Worked example: elastic constant C13 and elastic constant C44 of crystals that contain gallium

The following table contains calculated values of elastic constant C13 and elastic constant C44 for 13 crystals that contain gallium. The calculations were carried out in SevenNet with SevenNet-0. The mean atomic mass in the table is not a result of the calculations. It follows directly from the formula.

| crystal | structure | C13 (GPa) | mean atomic mass (u) | C44 (GPa) |
|---|---|---|---|---|
| ScGaN2 | P3m1 | 113.6 | 35.67 | 47.8 |
| GaHgSn2O6 | R3 | 73.5 | 60.37 | 32.1 |
| YAl2GaO6 | R3 | 100.0 | 30.86 | 75.9 |
| GaBiO4 | P3_121 | 12.1 | 57.12 | 6.3 |
| AlGa4As4N | R3m | 38.3 | 61.96 | 22.1 |
| MgAlGaSe4 | I-4 | 27.8 | 62.41 | 25.1 |
| GaBP2 | P3m1 | 72.3 | 35.62 | 38.9 |
| GaIn2Sb2As | P3m1 | 29.3 | 102.97 | 12.8 |
| GaIn4As2P3 | I-4m2 | 39.9 | 77.18 | 28.7 |
| ScAl2GaN4 | P3m1 | 113.4 | 28.08 | 64.7 |
| AlGaO3 | R3m | 101.6 | 28.94 | 99.6 |
| Mg2GaCuS4 | I-42m | 51.4 | 38.76 | 32.3 |
| Al3GaCd4As4S4 | R3m | 39.4 | 64.26 | 12.7 |

A higher elastic constant C44 mostly goes with a higher elastic constant C13 in this table, but not in every case. An exception to this tendency is formed by MgAlGaSe4 and Al3GaCd4As4S4. The elastic constant C44 of MgAlGaSe4 is higher (25.1 GPa against 12.7 GPa), yet its elastic constant C13 (27.8 GPa) is lower than that of Al3GaCd4As4S4 (39.4 GPa). Another exception is seen when YAl2GaO6 is compared with ScGaN2. Although the elastic constant C44 of YAl2GaO6 is higher (75.9 GPa versus 47.8 GPa), the elastic constant C13 of YAl2GaO6 is lower, with 100.0 GPa against 113.6 GPa. For ScGaN2, the elastic constant C13 is highest in the table, at 113.6 GPa. For GaBiO4, it is lowest, at 12.1 GPa.